### The bulk modulus, maximum zone-centre phonon frequency without LO shift and mean nearest-neighbour distance of crystals of two elements

Using GPAW 26.7.0 with PBEsol, the bulk modulus, maximum zone-centre phonon frequency without LO shift and mean nearest-neighbour distance were calculated for 6 crystals of two elements, and the results are gathered in the table. The mean atomic mass in the table requires no calculation, since it follows from the formula.

| crystal | structure | mean atomic mass (u) | bulk modulus (GPa) | max. phonon at Γ, no LO shift (cm⁻¹) | mean nearest-neighbour distance (Å) |
|---|---|---|---|---|---|
| AlCo | CsCl type | 42.96 | 195.3 | 341.56 | 2.45 |
| GeS | R3m | 52.34 | 54.8 | 149.07 | 2.57 |
| Ti2Ni | antifluorite | 51.48 | 132.3 | 261.64 | 2.50 |
| TiNb | CsCl type | 70.39 | 146.4 | 218.96 | 2.79 |
| CuO | rock salt | 39.77 | 208.8 | 380.69 | 2.09 |
| HfGe | rock salt | 125.56 | 125.8 | 228.74 | 2.69 |

At one end of the range sits TiNb, with a mean nearest-neighbour distance of 2.79 Å. At the other end is CuO, with 2.09 Å. Broadly, crystals with a larger mean nearest-neighbour distance also tend to have a higher mean atomic mass. TiNb does not fit this tendency: its mean nearest-neighbour distance is larger than that of HfGe (2.79 Å against 2.69 Å), yet its mean atomic mass is lower (70.39 u against 125.56 u).